Computed mean nearest-neighbour distance and density for crystals of four elements

For 12 crystals of four elements, we calculated the mean nearest-neighbour distance and density with PBEsol, using GPAW. The results are collected in the table below. The mean atomic mass listed alongside is simply derived from each formula. It should be kept in mind that calculations like these do not show whether each of these crystals can be made, and some have so far existed only on paper.

| crystal | mean nearest-neighbour distance (Å) | mean atomic mass (u) | density (g/cm³) |
|---|---|---|---|
| MgAg2SnSe4 (I-4) | 2.575 | 84.3 | 5.246 |
| Ge2SnS2O4 (P1) | 1.891 | 43.6 | 4.123 |
| KNa2PS4 (I-42m) | 2.382 | 30.5 | 2.069 |
| AlGaInAs3 (Pc) | 2.482 | 72.7 | 4.917 |
| CdSn2Se2S (P3m1) | 2.852 | 90.0 | 6.213 |
| LiInPtSn (F-43m) | 2.848 | 108.9 | 10.165 |
| Zr2AuBiO6 (P4/mmm) | 2.193 | 68.4 | 8.425 |
| Mg2Co3Cu3C2 (P-4m2) | 2.052 | 44.0 | 6.572 |
| SrTi2SnO6 (P4/mmm) | 2.110 | 39.8 | 5.563 |
| AlGaIn2Se4 (Pm) | 2.512 | 80.3 | 5.623 |
| HfTa2NbN4 (P2/m) | 2.193 | 86.2 | 13.361 |
| LiYZn4Ge4 (P4mm) | 2.569 | 64.8 | 5.921 |

On the whole, the mean nearest-neighbour distance rises with the mean atomic mass. Compare HfTa2NbN4 and LiYZn4Ge4. HfTa2NbN4 has the higher mean atomic mass, 86.2 u against 64.8 u, yet the mean nearest-neighbour distance of HfTa2NbN4, at 2.193 Å, is smaller than the 2.569 Å of LiYZn4Ge4. At the top end of the mean nearest-neighbour distance values sits CdSn2Se2S with 2.852 Å. At the bottom end is Ge2SnS2O4 with 1.891 Å.